Calculated change in volume per atom and distance to the site's neighbours of point defects in crystals that contain zinc

Calculations with PET-OMat-S+D3(BJ) in UPET give the change in volume per atom and distance to the site's neighbours listed below for 8 point defects in crystals that contain zinc.

| crystal | crystal structure | defect | change in volume (%) | mean distance to neighbours (Å) |
|---|---|---|---|---|
| MgZn2CdS4 | P3m1 | 6.25% P | 0.259 | 2.41 |
| Zn3HgTe4 | Amm2 | 6.25% Sb | -0.021 | 2.63 |
| MgZnSe2 | P3m1 | 16.7% Sb | 3.021 | 2.76 |
| Zn2Cd3Hg2Te7 | R3m | 14.3% Sb | -0.718 | 2.81 |
| ZnSi2SnO7 | C2 | B-doped, cell of 33 atoms | -1.938 | 1.48 |
| ZnGeN2 | R-3m | Li-doped, cell of 28 atoms | -1.031 | 2.24 |
| MgZn3CdSe5 | R3m | 20% N | -6.420 | 2.36 |
| Zn3CdS4 | P3m1 | Br-doped, cell of 32 atoms | 0.820 | 2.72 |

The largest distance to the site's neighbours in the table belongs to Zn2Cd3Hg2Te7 with 14.3% Sb, at 2.81 Å, and the smallest to B-doped ZnSi2SnO7, at 1.48 Å. Crystals with a larger distance to the site's neighbours tend to have a larger change in volume per atom as well. An exception is found in Zn2Cd3Hg2Te7 with 14.3% Sb and MgZn2CdS4 with 6.25% P: although the distance to the site's neighbours of Zn2Cd3Hg2Te7 with 14.3% Sb is larger (2.81 Å against 2.41 Å), its change in volume per atom is smaller than that of MgZn2CdS4 with 6.25% P (-0.718 % against 0.259 %).